The table lists formation energy and elastic constant C33 for 9 crystals of four elements, calculated with PET-OMAD-S in UPET 0.3.1.

```
crystal             formation energy (eV/atom)  C33 (GPa)
CsHgIBr2 (P4/mmm)                      -1.0531      50.06
SrCuAuGe2 (I-4m2)                      -0.4596     133.73
Pb4Te2SeS (P4/mmm)                     -0.4004     125.12
CdCu2SiSe4 (I-4)                       -0.3490      86.64
Al3Ga2BP6 (P3m1)                       -0.3408     194.67
Hg2Ge2N3Cl3 (R3)                       -0.0028      65.72
GaInSbP3 (P3m1)                         0.0516      59.06
LiBe2GeSn (P4/nmm)                      0.0556     157.47
MgGeSbP (R3m)                           0.0856      86.05
```

No crystal here exceeds the elastic constant C33 of Al3Ga2BP6, which is 194.67 GPa, and none falls below that of CsHgIBr2, which is 50.06 GPa. For these crystals, the elastic constant C33 and the formation energy show no evident connection.